### Data set: crystals that contain arsenic and their minimum direct gap, density and formation energy

This exercise uses calculated data for 8 crystals that contain arsenic. The table gives minimum direct gap, density and formation energy, obtained with LDA in CP2K 2026.2.

```
crystal      structure  minimum direct gap (eV)  density (g/cm³)  formation energy (eV/atom)
Al5InSb4As2         Cm                      0.6              4.5                       -0.24
Al5Sb3As2         Imm2                      1.0              4.2                       -0.30
AlIn2AsP2         P3m1                      0.6              4.5                       -0.30
AlInAsP           Pmm2                      1.1              4.4                       -0.37
Ga4AsP3            R3m                      1.2              4.6                       -0.40
Al2Ga5As5P2        R3m                      0.9              4.6                       -0.40
Al2Ga2AsP3        P3m1                      1.3              3.7                       -0.48
MoAsF              R3m                      1.4              6.9                       -0.94
```

A tendency appears when we sort by the minimum direct gap. As the minimum direct gap becomes larger, the formation energy mostly becomes lower. An exception to the trend: AlInAsP has a larger minimum direct gap than Al2Ga5As5P2 (1.1 eV against 0.9 eV), but a higher formation energy (-0.37 eV/atom against -0.40 eV/atom). Split the table into two groups. The 3 crystals that contain indium have a mean formation energy of -0.30 eV/atom. The others have a mean of -0.50 eV/atom. Look at the column for the formation energy. Its largest entry, -0.24 eV/atom, is that of Al5InSb4As2. Its smallest entry, -0.94 eV/atom, is that of MoAsF.